Each row is one of 16 films with (110) faces. The columns hold mean nearest-neighbour distance and surface energy. The values come from PBEsol calculations run in VASP 6.6.1.

```
crystal        crystal structure    film  mean nearest-neighbour distance (Å)  surface energy (J/m²)
CoGe(110)              CsCl type   8.2 Å                                2.410                   0.83
TaAlNiRu(110)               P4mm   6.3 Å                                2.523                   2.17
Sc3Al2N5(110)             I4/mmm   6.5 Å                                2.061                   1.17
CoPt(110)                 P4/mmm  11.3 Å                                2.561                   2.59
V(110)                       bcc  12.6 Å                                2.494                   2.68
Ti2AlMo(110)             Heusler  11.1 Å                                2.662                   2.27
AgW4(110)                 I4/mmm   6.8 Å                                2.638                   2.76
VAu4(110)                   I4/m   4.5 Å                                2.701                   1.34
Ir(110)                      fcc   8.2 Å                                2.603                   3.35
MgSnAs2(110)               I-42d   8.6 Å                                2.578                   0.62
Cs2NiF6(110)               Fm-3m   6.2 Å                                2.060                   0.16
Pd(110)                      fcc   6.9 Å                                2.655                   1.97
PbSe(110)              rock salt  10.8 Å                                2.941                   0.51
GaN(110)             zinc blende   7.9 Å                                1.900                   1.96
SnSeS(110)                  Imma   5.3 Å                                2.519                   0.33
Al2NiRu(110)              P4/mmm   8.4 Å                                2.480                   2.20
```

No clear trend links surface energy and mean nearest-neighbour distance in these data. Pd(110) and GaN(110) have nearly the same surface energy, 1.97 J/m² and 1.96 J/m². Their mean nearest-neighbour distances differ clearly, at 2.655 Å and 1.900 Å. The surface energy ranges from 0.16 J/m² for Cs2NiF6(110) to 3.35 J/m² for Ir(110).